Calculated values of surface energy, work function and density of states near the Fermi level are given below for 11 films with (101) faces. All calculations were performed with r2SCAN in VASP 6.6.1.

```
crystal        crystal structure    film  surface energy (J/m²)  work function (eV)  DOS within 0.2 eV of the Fermi level (states/eV per atom)
VO2(101)                P4_2/mnm   7.2 Å                   1.11               5.139                                                      0.214
TiAu4(101)                  I4/m  16.9 Å                   1.52               5.071                                                      0.462
Sc2Sb(101)                P4/nmm  11.0 Å                   1.54               2.768                                                      1.261
V5S4(101)                   I4/m   5.9 Å                   1.59               3.840                                                      0.610
ZrH(101)                P4_2/mmc   8.1 Å                   1.64               3.931                                                      0.783
Zr2Ir(101)                I4/mcm   4.3 Å                   1.80               3.636                                                      1.157
Mg2TaPt3(101)             P4/mmm  11.1 Å                   1.90               4.227                                                      0.424
Al3Fe4(101)               I4/mmm   8.7 Å                   2.19               3.966                                                      0.547
TiNb2Mo3(101)             P4/mmm  12.0 Å                   2.83               3.625                                                      1.036
Ta3WMo2(101)              P4/mmm   6.1 Å                   3.36               3.848                                                      0.780
TaMoN(101)                P4/nmm   8.6 Å                   3.39               4.620                                                      0.486
```

The work function is largest for VO2(101) and smallest for Sc2Sb(101), with values of 5.139 eV and 2.768 eV respectively. Crystals with a larger work function mostly have a lower density of states near the Fermi level. Not all crystals follow this pattern. For ZrH(101), the work function is 3.931 eV and thus larger than the 3.840 eV of V5S4(101), while the density of states near the Fermi level of ZrH(101) (0.783 states/eV per atom) is higher than that of V5S4(101) (0.610 states/eV per atom).